Using PET-OMat-S as implemented in UPET 0.3.1, the density and mean nearest-neighbour distance were computed for 8 crystals of space group P2/m. The table summarizes these values. The mean atomic mass is not a result of the calculations. It follows directly from the chemical formula.

```
crystal     density (g/cm³)  mean atomic mass (u)  mean nearest-neighbour distance (Å)
CaY2Te2Se2              4.7                  90.1                                2.926
CoNiRu2                10.4                  79.9                                2.516
NiRu                   10.7                  79.9                                2.539
TaNb7C8                 8.4                  58.0                                2.242
Ti3Al6Ni2W              5.7                  50.6                                2.566
Al8CoNi4Rh              5.4                  43.7                                2.442
Cr2CuS4                 4.2                  42.3                                2.390
Cu4SiSnO8               6.0                  37.8                                1.915
```

Crystals with a larger mean nearest-neighbour distance tend to have a higher mean atomic mass as well, although the relation is not strict. Not every pair follows this rule. With 2.566 Å against 2.516 Å, Ti3Al6Ni2W has a larger mean nearest-neighbour distance than CoNiRu2, but its mean atomic mass is lower: 50.6 u compared with 79.9 u.

Another case that runs against the tendency involves Al8CoNi4Rh and TaNb7C8. The mean nearest-neighbour distance is larger for Al8CoNi4Rh, at 2.442 Å, than for TaNb7C8, at 2.242 Å, whereas the mean atomic mass is lower for Al8CoNi4Rh (43.7 u) than for TaNb7C8 (58.0 u). Little separates NiRu and Ti3Al6Ni2W in mean nearest-neighbour distance (2.539 Å and 2.566 Å), but their mean atomic mass clearly differs, at 79.9 u and 50.6 u respectively. A calculation of this kind does not reveal whether a crystal can be made. Some of the crystals considered here exist only on paper.